This log entry collects the minimum direct gap, ionisation energy and electron affinity of 12 films that contain yttrium, calculated at the PBE0@PBE level in GPAW. For the structures, a prior PBE relaxation was used.

| crystal | crystal structure | film | minimum direct gap (eV) | ionisation energy (eV) | electron affinity (eV) |
|---|---|---|---|---|---|
| YF3(010) | Pnma | 10.4 Å | 10.243 | 11.369 | 1.13 |
| NaYF4(11-20) | R-3m | 7.9 Å | 9.047 | 9.918 | 0.87 |
| YTaO4(010) | P2/c | 16.6 Å | 6.889 | 9.175 | 2.44 |
| YNbO4(001) | P2/c | 5.3 Å | 6.715 | 8.867 | 2.15 |
| Y2Si2O7(110) | C2/m | 16.3 Å | 6.662 | 8.035 | 1.37 |
| YAlO3(11-20) | R-3c | 5.3 Å | 6.296 | 7.913 | 1.64 |
| YClO(100) | P4/nmm | 9.8 Å | 6.732 | 7.501 | 1.03 |
| LaLu2YO6(11-20) | – | 8 Å, Y at the surface | 5.180 | 6.125 | 1.20 |
| NaYS2(11-20) | R-3m | 8.0 Å | 4.366 | 6.116 | 1.77 |
| YAl2InN4(11-20) | P3m1 | 5.1 Å | 2.523 | 5.329 | 2.82 |
| YIn3O6(0001) | – | 10 Å, Y at the surface | 4.087 | 5.291 | 1.37 |
| YTeF(100) | P4/nmm | 6.1 Å | 2.882 | 4.822 | 2.06 |

Of all entries, YF3(010) comes out with the highest ionisation energy (11.369 eV) and YTeF(100) with the lowest ionisation energy (4.822 eV). On the whole, minimum direct gap and ionisation energy rise together. Where the minimum direct gap is larger, the ionisation energy is mostly higher too. Compared with Y2Si2O7(110), YClO(100) has a larger minimum direct gap, 6.732 eV against 6.662 eV, and nevertheless a lower ionisation energy, 7.501 eV against 8.035 eV.